### Results for crystals of three elements: volume per atom, maximum zone-centre phonon frequency without LO shift and formation energy

Here we have 10 crystals of three elements. Their volume per atom, maximum zone-centre phonon frequency without LO shift and formation energy were computed with rev-vdW-DF2, using CP2K 2026.2.

```
crystal           volume per atom (Å³)  max. phonon at Γ, no LO shift (cm⁻¹)  formation energy (eV/atom)
Cs3RbCl4 (Im-3m)                33.747                                133.25                      -2.167
ZnCd3Te4 (P3m1)                 34.476                                168.55                      -0.488
KSnSb (P6_3mc)                  37.584                                169.05                      -0.364
Ga2Te2Se (R-3m)                 25.821                                194.19                      -0.291
CdHg4S5 (I-4m2)                 26.657                                263.59                      -0.319
GaAuS2 (I-42d)                  21.603                                333.12                      -0.433
HfSnS4 (P-3m1)                  22.628                                344.03                      -1.098
PtMoS4 (P2/m)                   18.632                                349.50                      -0.537
LiInTe2 (R3m)                   33.332                                371.30                      -0.554
TaSeS (P-6m2)                   20.832                                388.65                      -1.053
```

There is a clear tendency in the table for a larger volume per atom to come with a lower maximum zone-centre phonon frequency without LO shift. The tendency does not hold for LiInTe2 and GaAuS2. The volume per atom is 33.332 Å³ for LiInTe2 and 21.603 Å³ for GaAuS2, while the maximum zone-centre phonon frequency without LO shift is 371.30 cm⁻¹ and 333.12 cm⁻¹ respectively, so the maximum zone-centre phonon frequency without LO shift of LiInTe2 is higher. Cs3RbCl4 and KSnSb form one more exception. Although KSnSb has the larger volume per atom (37.584 Å³, compared with 33.747 Å³ for Cs3RbCl4), the maximum zone-centre phonon frequency without LO shift of KSnSb is higher, at 169.05 cm⁻¹ against 133.25 cm⁻¹. The 5 crystals that contain sulfur have a mean volume per atom of 22.070 Å³, and the others one of 32.992 Å³.